Below are calculated values of the band gaps for 9 crystals of four elements. The method is HSE06@PBE, and the program is GPAW. All structures had first been relaxed with r2SCAN. The column with the mean atomic mass is not a computed result. It is derived from the formula.

\begin{tabular}{lrr}
\hline
crystal & band gap (eV) & mean atomic mass (u) \\
\hline
CsAlSiO4 (P6\_3) & 6.50 & 36 \\
Mg4SiSnO8 (P3m1) & 4.79 & 27 \\
CsAuC2N2 (R-3) & 4.31 & 64 \\
BaSrPt2O6 (P-6m2) & 3.30 & 71 \\
TaNb3N4O4 (Cm) & 3.08 & 48 \\
CsRbPt3S4 (Fmm2) & 2.55 & 104 \\
K2SnPbCl6 (P4/mmm) & 1.75 & 62 \\
ZnIn2Te3Se (Cm) & 1.25 & 108 \\
AlGa3Sb2As2 (Pmm2) & 0.85 & 79 \\
\hline
\end{tabular}

Of all crystals in the table, CsAlSiO4 has the largest band gap, at 6.50 eV. The smallest band gap belongs to AlGa3Sb2As2, at 0.85 eV. In most cases, a larger band gap goes with a lower mean atomic mass. CsAuC2N2 does not fit the pattern when set beside TaNb3N4O4. Its band gap is larger (4.31 eV against 3.08 eV). Its mean atomic mass is higher (64 u against 48 u). Among the crystals, 4 contain oxygen. Their mean band gap is 4.42 eV, against 2.14 eV for the rest.